These are calculated values, not measured ones: bulk modulus, mean nearest-neighbour distance and elastic constant C13 for 10 crystals of space group P-3m1, computed with SevenNet-0 using SevenNet.

```
crystal,bulk modulus (GPa),mean nearest-neighbour distance (Å),C13 (GPa)
NbCr2C3,305.6,2.0907,246.9
IrRu6,294.4,2.6862,269.0
HfTi2C3,253.3,2.2142,180.0
TaNbP2,167.2,2.5264,166.9
BaSr2Hf3O9,165.5,2.2401,108.9
Co2PdSi6,159.5,2.2974,150.4
Fe3Co2Pd,143.7,2.4149,76.6
SrPb2F6,60.8,2.5554,44.8
SnPb2Se3,42.2,3.0750,35.7
Rb2PtC2,27.8,2.1780,4.4
```

Of all entries, IrRu6 has the highest elastic constant C13 (269.0 GPa), while the elastic constant C13 of Rb2PtC2 is lowest (4.4 GPa). There is a tendency for the elastic constant C13 to be higher where the bulk modulus is higher. The trend breaks for NbCr2C3 and IrRu6. Although NbCr2C3 has the higher bulk modulus of the two (305.6 GPa and 294.4 GPa), its elastic constant C13 is lower, at 246.9 GPa against 269.0 GPa.